For 14 crystals that contain indium, the table gives the density of states near the Fermi level, mean nearest-neighbour distance and density that PBEsol calculations in VASP 6.6.1 yield. We take the mean atomic mass from the chemical formula. No calculation is needed for it.

| crystal | DOS within 0.2 eV of the Fermi level (states/eV per atom) | mean atomic mass (u) | mean nearest-neighbour distance (Å) | density (g/cm³) |
|---|---|---|---|---|
| InPt (CsCl type) | 0.4 | 154.9 | 2.83 | 14.7 |
| InNi3PdBi (P3m1) | 0.6 | 101.0 | 2.56 | 11.4 |
| InBi2N3 (Immm) | 0.1 | 95.8 | 2.38 | 10.4 |
| InNi3CuAg (P3m1) | 0.5 | 77.1 | 2.52 | 9.8 |
| InCuAg (Imma) | 0.3 | 95.4 | 2.72 | 9.4 |
| In5Hg (P-6m2) | 0.4 | 129.1 | 3.26 | 8.5 |
| InCuSn (R-3m) | 0.4 | 99.0 | 2.72 | 7.8 |
| GaIn3Te3Se (Immm) | 0.4 | 109.5 | 2.92 | 6.7 |
| In2B3Sb5 (R3m) | 0.4 | 87.1 | 2.39 | 6.2 |
| AgInTe2 (P3m1) | 0.2 | 119.5 | 2.74 | 6.0 |
| In5Sb4N (R3m) | 0.2 | 107.5 | 2.62 | 5.8 |
| In4SbP2N (R3m) | 0.1 | 82.1 | 2.43 | 5.5 |
| AlIn2Sb2P5 (Cm) | 0.1 | 65.5 | 2.50 | 4.4 |
| Rb2InCuCl6 (Fm-3m) | 0.2 | 56.2 | 2.68 | 3.7 |

As a rule, the mean nearest-neighbour distance is larger where the mean atomic mass is higher. Compare InBi2N3 with Rb2InCuCl6: the mean atomic mass is 95.8 u for InBi2N3 and 56.2 u for Rb2InCuCl6, while the mean nearest-neighbour distance is 2.38 Å and 2.68 Å. So the crystal with the higher mean atomic mass here has the smaller mean nearest-neighbour distance.